Calculated band gap, effective hole mass and effective electron mass of crystals of space group P-42_1m that contain oxygen

This table summarises the band gap, effective hole mass and effective electron mass of 6 crystals of space group P-42_1m that contain oxygen. Each value comes from a PBEsol calculation run in ABINIT.

| crystal | band gap (eV) | hole mass (mₑ) | electron mass (mₑ) |
|---|---|---|---|
| GeSnO4 | 0.931 | 1.451 | 0.19 |
| VAlO4 | 0.951 | 2.698 | 1.47 |
| TiGeO4 | 1.491 | 1.647 | 1.32 |
| ZrGeO4 | 2.537 | 1.968 | 0.75 |
| HfGeO4 | 2.548 | 1.925 | 0.43 |
| SiGeO4 | 3.028 | 1.276 | 0.36 |

Sorting the table by effective hole mass shows the effective electron mass generally increasing as well, with some exceptions. The tendency does not hold for GeSnO4 and SiGeO4. The effective hole mass is 1.451 mₑ for GeSnO4 and 1.276 mₑ for SiGeO4, while the effective electron mass is 0.19 mₑ and 0.36 mₑ respectively, so the effective electron mass of GeSnO4 is smaller.

At 2.698 mₑ, the effective hole mass of VAlO4 is the largest in the set. At the other end, SiGeO4 has an effective hole mass of 1.276 mₑ. In the series TiGeO4 1.647 mₑ, ZrGeO4 1.968 mₑ, HfGeO4 1.925 mₑ, where only one element changes down a group, the effective hole mass does not change in a single direction. Measured band gaps are usually larger than those obtained with PBEsol.